The following table collects the calculated maximum atomic spin moment and degree of spin polarisation near the Fermi level of 13 crystals that contain iron. The calculations were carried out in VASP 6.6.1 at the PW91 level. The crystal structures had previously been relaxed with PBE. Mean atomic masses are included for reference. They are fixed by the formula and are not calculated quantities.

<table>
<tr><th>crystal</th><th>structure</th><th>mean atomic mass (u)</th><th>max. spin moment of an atom (μB)</th><th>degree of spin polarisation (%)</th></tr>
<tr><td>Fe2BiP</td><td>P-6m2</td><td>87.91</td><td>1.08</td><td>67</td></tr>
<tr><td>Fe2Co3Ni2</td><td>I4mm</td><td>57.98</td><td>2.45</td><td>59</td></tr>
<tr><td>MnFePt6</td><td>Fm-3m</td><td>160.16</td><td>3.69</td><td>9</td></tr>
<tr><td>Fe7Ni</td><td>Im-3m</td><td>56.20</td><td>2.50</td><td>21</td></tr>
<tr><td>FeNi2Ir</td><td>Pmm2</td><td>91.36</td><td>2.78</td><td>6</td></tr>
<tr><td>ZrFeP</td><td>P-62m</td><td>59.35</td><td>1.14</td><td>30</td></tr>
<tr><td>FeNi</td><td>C2/m</td><td>57.27</td><td>2.56</td><td>64</td></tr>
<tr><td>FeCo</td><td>C2/m</td><td>57.39</td><td>2.56</td><td>67</td></tr>
<tr><td>V3Ga2Fe3N2</td><td>P-4m2</td><td>48.78</td><td>1.54</td><td>27</td></tr>
<tr><td>FeCo</td><td>P2_1/m</td><td>57.39</td><td>2.58</td><td>68</td></tr>
<tr><td>Fe2GeP</td><td>P-6m2</td><td>53.82</td><td>1.26</td><td>37</td></tr>
<tr><td>Fe2SbP</td><td>P-6m2</td><td>66.11</td><td>0.82</td><td>25</td></tr>
<tr><td>FeNi</td><td>R-3m</td><td>57.27</td><td>2.50</td><td>58</td></tr>
</table>

The highest degree of spin polarisation near the Fermi level in the table belongs to FeCo (P2_1/m), with 68 %, and the lowest to FeNi2Ir, with 6 %. For the crystals in the table, the degree of spin polarisation near the Fermi level does not follow the mean atomic mass in any evident way.

For Fe7Ni and FeNi (R-3m), nearly equal values of mean atomic mass (56.20 u, 57.27 u) are accompanied by clearly different values of degree of spin polarisation near the Fermi level (21 %, 58 %). A mean degree of spin polarisation near the Fermi level of 65 % is found for the 3 crystals that contain cobalt, and one of 34 % for the rest.